This table holds calculated change in volume per atom and distance to the site's neighbours for 10 point defects in crystals that contain sulfur. The calculations used PBE+D3(BJ) as implemented in GPAW 26.7.0.

| crystal | crystal structure | defect | change in volume (%) | mean distance to neighbours (Å) |
|---|---|---|---|---|
| In4Se3S | P3m1 | 16.7% Bi | 1.6 | 2.995 |
| HfSeS | Cm | 16.7% Sb | -0.5 | 2.877 |
| MoSnS4 | P-6m2 | 25% Cl | 4.4 | 2.795 |
| In4TeSe2S | P3m1 | 12.5% As | 0.1 | 2.606 |
| WMoSe3S | P3m1 | As-doped, −2% biaxial strain in the (0001) plane, cell of 24 atoms | -1.3 | 2.547 |
| GaIn3Se3S | P3m1 | 16.7% Cd | 0.3 | 2.531 |
| W3MoSe4S4 | P-6m2 | Cl-doped, cell of 36 atoms | -0.6 | 2.478 |
| NbWSe2S2 | Pmm2 | 25% Cl | -1.5 | 2.477 |
| WSeS | P3m1 | Ta-doped, cell of 36 atoms | 0.0 | 2.447 |
| In2SeS | P-6m2 | 25% Zn | -5.3 | 2.410 |

Where the change in volume per atom is larger, the distance to the site's neighbours is usually larger too. One case against the trend: for GaIn3Se3S with 16.7% Cd the change in volume per atom is 0.3 % and the distance to the site's neighbours is 2.531 Å, for HfSeS with 16.7% Sb the change in volume per atom is -0.5 % and the distance to the site's neighbours is 2.877 Å. The larger change in volume per atom here comes with the smaller distance to the site's neighbours. Of all entries, In4Se3S with 16.7% Bi shows the largest distance to the site's neighbours (2.995 Å) and In2SeS with 25% Zn the smallest distance to the site's neighbours (2.410 Å).